### Crystals of space group Imma that contain fluorine: calculated maximum atomic spin moment and lattice parameter b

We report the maximum atomic spin moment and lattice parameter b of 19 crystals of space group Imma that contain fluorine. Each value was calculated with PBE+U, as implemented in VASP 6.6.1. Calculations of this kind do not show whether all of these crystals can be made, and some exist only on paper.

| crystal | max. spin moment of an atom (μB) | b (Å) |
|---|---|---|
| MgTl2FeF7 | 4.43 | 10.800 |
| Na2MnFeF7 | 4.64 | 10.713 |
| VZnAg2F7 | 1.90 | 10.650 |
| K2GaNiF7 | 1.85 | 10.604 |
| MgVAg2F7 | 1.90 | 10.470 |
| MnNiCu2F7 | 4.51 | 10.469 |
| K2AlFeF7 | 3.79 | 10.458 |
| Na2MgMnF7 | 3.81 | 10.351 |
| Na2MnCuF7 | 3.86 | 10.252 |
| KTlNiF6 | 1.83 | 8.019 |
| RbVCdF6 | 1.89 | 7.863 |
| CsMnZnF6 | 3.83 | 7.820 |
| CsMnPdF5 | 4.64 | 7.806 |
| RbMnAgF6 | 3.58 | 7.784 |
| RbCdFeF6 | 4.41 | 7.752 |
| RbVNiF6 | 1.89 | 7.528 |
| RbMnCrF6 | 4.67 | 7.526 |
| CsGaNiF6 | 1.84 | 7.419 |
| KNiCuF5 | 1.82 | 7.327 |

Of the crystals in the table, RbMnCrF6 has the largest maximum atomic spin moment (4.67 μB) and KNiCuF5 the smallest maximum atomic spin moment (1.82 μB). Ordering the crystals by lattice parameter b does not produce a recognizable trend in the maximum atomic spin moment.